For 17 crystals that contain silicon, we calculated the maximum zone-centre phonon frequency without LO shift and electronic permittivity with PBEsol in Quantum ESPRESSO, and the results are gathered in the table below.

\begin{tabular}{lrrr}
\hline
crystal & structure & max. phonon at Γ, no LO shift (cm⁻¹) & electronic relative permittivity \\
\hline
SiO2 & P1 & 1179.5 & 2.059 \\
Hf2TiSiO8 & Cmm2 & 834.7 & 5.165 \\
ZnSiN2 & Pna2\_1 & 925.0 & 5.174 \\
SiGe3O8 & R-3 & 737.4 & 5.160 \\
KAlSiO4 & P31c & 1101.7 & 2.492 \\
MgSiN2 & Pna2\_1 & 948.9 & 4.415 \\
KAlSiO4 & P6\_3 & 1101.0 & 2.489 \\
Si2GeN4 & Imma & 904.4 & 5.814 \\
SiO2 & P6\_222 & 1179.9 & 2.379 \\
Si3N4 & P6\_3/m & 1042.7 & 4.311 \\
SiGeN2O & Cc & 982.0 & 3.726 \\
ZrSi3O8 & Cmmm & 901.5 & 4.106 \\
Zr2HfSiO8 & C2/m & 806.6 & 4.802 \\
ZnSiN2 & R-3m & 724.9 & 6.742 \\
SiO2 & fluorite & 611.2 & 4.367 \\
SnSiO4 & P2\_1/c & 819.5 & 4.088 \\
SiO2 & C2 & 1179.1 & 2.059 \\
\hline
\end{tabular}

There is a general tendency for the maximum zone-centre phonon frequency without LO shift to be lower in crystals whose electronic permittivity is higher. An exception appears with Si2GeN4 and SiO2 (fluorite). The maximum zone-centre phonon frequency without LO shift of Si2GeN4 is higher (904.4 cm⁻¹, against 611.2 cm⁻¹ for SiO2 (fluorite)), even though Si2GeN4 has the higher electronic permittivity (5.814, against 4.367). We see the same kind of departure when comparing ZnSiN2 (Pna2_1) with SnSiO4. Here ZnSiN2 (Pna2_1) has the higher electronic permittivity, 5.174 as opposed to 4.088, and yet its maximum zone-centre phonon frequency without LO shift (925.0 cm⁻¹) is higher than that of SnSiO4 (819.5 cm⁻¹). A word of caution: such calculations say nothing about whether all of these crystals can be made, and some of them exist only on paper.